Below are the longitudinal speed of sound, density and elastic constant C13 of 9 crystals of two elements. None of these numbers comes from experiment. They were all calculated in UPET at the PET-OMAD-S level.

```
crystal           longitudinal speed of sound (km/s)  density (g/cm³)  C13 (GPa)
BaSe3 (P-42_1m)                                 3.33             5.73         21
GaAs (wurtzite)                                 4.64             5.29         28
ScZn2 (I4/mmm)                                  4.81             5.91         65
NiAs (NiAs type)                                5.02             7.94        111
LiMg (WC type)                                  5.69             1.24          8
IrRu (WC type)                                  5.86            17.83        217
TiAl (P-3m1)                                    6.64             3.79         41
Si3Ge (P-3m1)                                   6.81             3.16         38
Al2S3 (R-3c)                                    7.65             2.92         59
```

Start with the extremes. IrRu has the highest density in the table, at 17.83 g/cm³. LiMg has the lowest, at 1.24 g/cm³. A rough rule holds in this set. A higher elastic constant C13 tends to come with a higher density. Treat it as a tendency only. The trend does not hold for every pair. Compare Al2S3 with BaSe3. The elastic constant C13 of Al2S3 is 59 GPa, that of BaSe3 is 21 GPa. But the density of Al2S3 is lower, at 2.92 g/cm³ against 5.73 g/cm³.